# Computed transverse speed of sound and elastic constant C13 of selected crystals of three elements

The transverse speed of sound and elastic constant C13 of 12 crystals of three elements were calculated with PET-OMAD-S, using UPET, and are collected in the table. The column for mean atomic mass is derived from the formula and does not depend on the calculations.

| crystal | structure | mean atomic mass (u) | transverse speed of sound (km/s) | C13 (GPa) |
|---|---|---|---|---|
| Al4InP5 | R3m | 37.76 | 3.637 | 43.87 |
| NaTiS2 | R-3m | 33.74 | 3.494 | 39.39 |
| LiInO2 | I4_1/amd | 38.44 | 3.343 | 76.24 |
| TiRu6Mo | P4/mmm | 93.78 | 3.253 | 218.53 |
| Sn2CS | P6_3/mmc | 70.37 | 2.768 | 53.95 |
| Al3Sb2As | I-4m2 | 66.56 | 2.702 | 40.89 |
| CdSnP2 | I-42d | 73.27 | 2.494 | 47.99 |
| SrZn2As2 | P-3m1 | 73.64 | 2.491 | 32.67 |
| InCuO2 | P6_3/mmc | 52.59 | 2.219 | 101.67 |
| BaAgAs | P6_3/mmc | 106.71 | 2.110 | 28.66 |
| TiTaW2 | P4/mmm | 149.12 | 1.663 | 179.30 |
| ZnHgSe2 | P3m1 | 105.98 | 1.661 | 38.40 |

Al4InP5 has the highest transverse speed of sound in the table (3.637 km/s), and ZnHgSe2 the lowest transverse speed of sound (1.661 km/s). A higher transverse speed of sound generally goes with a lower mean atomic mass in this set. TiRu6Mo and InCuO2 depart from this tendency. TiRu6Mo has the higher transverse speed of sound (3.253 km/s against 2.219 km/s), yet its mean atomic mass (93.78 u) is higher than that of InCuO2 (52.59 u).